With rev-vdW-DF2 in CP2K, the mean nearest-neighbour distance and band gap were calculated for 7 films that contain oxygen. The table collects the results.

| crystal | crystal structure | film | mean nearest-neighbour distance (Å) | band gap (eV) |
|---|---|---|---|---|
| Ge3Pb3S2O10(010) | – | 10 Å, S at the surface | 2.0307 | 0.000 |
| ZrHfO4(100) | Cmmm | 3.5 Å | 2.0477 | 0.000 |
| HfSeO(100) | – | 7 Å, Se at the surface | 2.1715 | 0.000 |
| Sr2PdO3(001) | Immm | 6.4 Å | 2.2239 | 0.251 |
| MgO(110) | rock salt | 7.4 Å | 2.0716 | 1.642 |
| LaYO3(11-20) | P3m1 | 5.7 Å | 2.2182 | 2.266 |
| HfO2(100) | – | 7 Å, O at the surface | 2.0025 | 3.814 |

In this table, band gap and mean nearest-neighbour distance show no clear relation.